Here are 12 films that contain sulfur, each with its mean nearest-neighbour distance and surface energy. The numbers come from calculations with PET-MAD-S 1.6, run in UPET.

| crystal | crystal structure | film | mean nearest-neighbour distance (Å) | surface energy (J/m²) |
|---|---|---|---|---|
| Ti3SeS2(010) | Cm | 6.5 Å | 2.438 | 1.52 |
| Sn2SeS(100) | Pmn2_1 | 6.2 Å | 2.560 | 0.51 |
| Zn2SeS(11-20) | R3m | 7.8 Å | 2.311 | 0.46 |
| CdS(110) | zinc blende | 8.2 Å | 2.480 | 0.45 |
| MgZnSeS(11-20) | P3m1 | 10.1 Å | 2.375 | 0.41 |
| SnSeS(110) | Imma | 10.8 Å | 2.570 | 0.36 |
| Cd5Se2S3(010) | Cm | 4.3 Å | 2.485 | 0.35 |
| LiAlS2(11-20) | P3m1 | 11.3 Å | 2.221 | 0.32 |
| Ag2GeS3(010) | Cmc2_1 | 10.4 Å | 2.285 | 0.27 |
| Cs2S3(100) | Cmc2_1 | 11.4 Å | 2.627 | 0.20 |
| Ag2SnSeS2(100) | Cmc2_1 | 18.3 Å | 2.449 | 0.18 |
| CdPbTeS(11-20) | R3m | 4.3 Å | 2.648 | 0.15 |

Knowing the mean nearest-neighbour distance of a crystal here says little about its surface energy. The mean nearest-neighbour distance is largest for CdPbTeS(11-20) (2.648 Å) and smallest for LiAlS2(11-20) (2.221 Å). The mean nearest-neighbour distance barely separates Ti3SeS2(010) (2.438 Å) from Ag2SnSeS2(100) (2.449 Å). The surface energy does, at 1.52 J/m² and 0.18 J/m².